Calculated energy above the bulk, electron affinity and mean nearest-neighbour distance of sheets that contain boron

Using VASP 6.6.1 with rev-vdW-DF2, the energy above the bulk, electron affinity and mean nearest-neighbour distance were calculated for 9 sheets that contain boron, and the results are gathered in the table.

| crystal | form | energy above the bulk (J/m²) | electron affinity (eV) | mean nearest-neighbour distance (Å) |
|---|---|---|---|---|
| B2SeC | 3 layers | 0.44 | 3.840 | 1.7447 |
| InB2N3 | 2 layers | 0.42 | 3.201 | 1.5678 |
| B3P2N | 2 layers | 0.40 | 4.302 | 1.5949 |
| BN | 4 layers | 0.39 | 2.207 | 1.4493 |
| BP | single layer | 0.35 | 4.325 | 1.8527 |
| BAs | single layer | 0.31 | 4.279 | 1.9559 |
| B2AsN | 2 layers | 0.30 | 4.022 | 1.5966 |
| BSb | single layer | 0.29 | 4.316 | 2.1561 |
| B2O3 | 3 layers | 0.28 | 2.561 | 1.3741 |

There is a general trend for the electron affinity to be larger where the mean nearest-neighbour distance is larger. Not every crystal follows this pattern. Compare B2SeC and B3P2N, whose mean nearest-neighbour distance values are 1.7447 Å and 1.5949 Å, respectively. Although the mean nearest-neighbour distance of B2SeC is larger, its electron affinity (3.840 eV) is smaller than that of B3P2N (4.302 eV).